## Band gap, volume per atom and density for crystals that contain potassium

The table gives band gap, volume per atom and density for 10 crystals that contain potassium, calculated with PBEsol in VASP. Unlike the other columns, mean atomic mass follows from the formula alone.

| crystal | structure | band gap (eV) | mean atomic mass (u) | volume per atom (Å³) | density (g/cm³) |
|---|---|---|---|---|---|
| KGaTe2 | I-42d | 1.3 | 91.0 | 35.21 | 4.3 |
| KInPI | R3m | 1.1 | 77.9 | 30.17 | 4.3 |
| K2PdBr4 | I4/mmm | 0.0 | 72.0 | 30.60 | 3.9 |
| K3NaBr2O | I4mm | 1.0 | 45.2 | 29.31 | 2.6 |
| K2TaNbO6 | Imm2 | 1.9 | 44.8 | 12.74 | 5.8 |
| K2Y2SO3 | Pm | 2.7 | 42.0 | 18.34 | 3.8 |
| RbK5Cl6 | C2/m | 5.0 | 41.1 | 31.25 | 2.2 |
| K3Nb3B2O12 | P31m | 2.3 | 30.5 | 13.17 | 3.8 |
| K2MgTiO4 | Pmm2 | 0.5 | 26.8 | 12.55 | 3.5 |
| KNaH2 | P4/mmm | 2.3 | 16.0 | 18.27 | 1.5 |

As a rule, though with exceptions, a crystal with a larger volume per atom here also has a higher mean atomic mass. Not every pair follows the tendency. RbK5Cl6 has a larger volume per atom than K3NaBr2O (31.25 Å³ and 29.31 Å³), but its mean atomic mass is lower (41.1 u and 45.2 u). KNaH2 and K2TaNbO6 give one more counter-example. With the larger volume per atom of the two, 18.27 Å³ against 12.74 Å³, KNaH2 still has the lower mean atomic mass: 16.0 u against 44.8 u. Of the crystals listed, KGaTe2 has the largest volume per atom (35.21 Å³). The smallest belongs to K2MgTiO4 (12.55 Å³). Among the crystals, the 5 that contain oxygen average 17.22 Å³ in volume per atom. The others average 29.10 Å³.